Below are the bulk modulus, density and volume per atom of 8 elemental crystals, as calculated using vdW-DF-cx in VASP.

```
crystal  structure  bulk modulus (GPa)  density (g/cm³)  volume per atom (Å³)
Ta             bcc                 210            16.92                  17.8
Rh             fcc                 293            12.61                  13.6
Ge         diamond                  64             5.11                  23.6
Pd             fcc                 201            12.09                  14.6
Cu             fcc                 156             9.18                  11.5
Te          P3_121                  37             6.54                  32.4
Nb             bcc                 180             8.66                  17.8
Pt             fcc                 283            21.35                  15.2
```

At the top of the range for bulk modulus is Rh, with 293 GPa. At the bottom is Te, with 37 GPa. The data suggest that the density is generally higher for crystals with a higher bulk modulus. This does not hold for every pair. Rh has the higher bulk modulus (293 GPa against 210 GPa for Ta), yet its density is lower: 12.61 g/cm³ against 16.92 g/cm³.